The table below lists the outward shift of the neighbours and maximum shift of a host atom of 16 point defects in crystals that contain hafnium, all calculated with MACE-MPA-0 in MACE.

```
crystal     crystal structure                                               defect  mean outward shift of neighbours (Å)  max. shift of a host atom (Å)
ZrHf                  WC type                         Hf vacancy, cell of 35 atoms                                  0.01                           0.06
ZrHfGe2O8                 I-4    Zr-on-Ge antisite (site 2 of 2), cell of 24 atoms                                  0.20                           0.21
HfZn2             cubic Laves                  Hf-on-Zn antisite, cell of 24 atoms                                  0.09                           0.10
Zr3HfO8                 P-42m           Zr vacancy (site 1 of 2), cell of 23 atoms                                  0.37                           0.43
HfTiSi4                  Amm2           Si vacancy (site 2 of 4), cell of 29 atoms                                 −0.03                           0.25
BaHfFe2Si2               P4mm                         Hf vacancy, cell of 23 atoms                                 −0.02                           0.08
ZrHf2TiO8                Cmmm  O vacancy (next to 2 Hf and 1 Zr), cell of 23 atoms                                  0.14                           0.17
Zr5HfN6                  P2/m            N vacancy (site 4 of 4), cell of 23 atoms                                  0.03                           0.03
HfTaNb2N4                P3m1    Ta-on-Nb antisite (site 1 of 2), cell of 32 atoms                                 −0.03                           0.03
Hf5Ga3               P6_3/mcm          Hf vacancy (15-fold site), cell of 31 atoms                                  0.02                           0.08
ZrHfTiN3                 P3m1                         Zr vacancy, cell of 23 atoms                                  0.04                           0.10
ZrHf3CN3                 I4mm   Hf vacancy (next to 2 C and 4 N), cell of 31 atoms                                  0.08                           0.11
HfMoC                    Pnma                         Mo vacancy, cell of 23 atoms                                  0.03                           0.17
HfSnO4                   Cmmm  O vacancy (next to 1 Hf and 2 Sn), cell of 23 atoms                                  0.01                           0.18
HfTaSi2                P4/mmm                         Hf vacancy, cell of 31 atoms                                 −0.35                           0.38
HfTi4N5                  R-3m            N vacancy (site 2 of 3), cell of 39 atoms                                  0.04                           0.06
```

Among the 4 crystals that contain oxygen, the mean maximum shift of a host atom comes to 0.25 Å, whereas the other crystals average 0.12 Å. In this table, the maximum shift of a host atom does not rise or fall in any consistent way with the outward shift of the neighbours.